**Work function and mean nearest-neighbour distance in films that contain indium**

The table below lists the work function and mean nearest-neighbour distance of 9 films that contain indium, all calculated with PBE in VASP.

```
crystal             crystal structure                     film  work function (eV)  mean nearest-neighbour distance (Å)
K2InCuP2(001)                       –    7 Å, K at the surface                1.56                               2.8031
InAu2Pd2Sn3(10-10)                  –  15 Å, In at the surface                3.91                               2.7563
In3Cu2(0001)                        –  14 Å, Cu at the surface                4.08                               2.8212
ScInN2(010)                      C2/m                    4.9 Å                4.08                               2.1985
In3Ag2(001)                         –  12 Å, Ag at the surface                4.08                               3.0299
InAg3Sn2(100)                       –   7 Å, Sn at the surface                4.19                               2.9443
AlInCu(110)              half-Heusler                    6.5 Å                4.27                               2.6297
InAs(010)                   rock salt                   12.3 Å                4.67                               2.7863
In3SbP2(10-10)                      –  10 Å, Sb at the surface                4.76                               2.8036
```

There is no evident pattern connecting the work function with the mean nearest-neighbour distance among these crystals.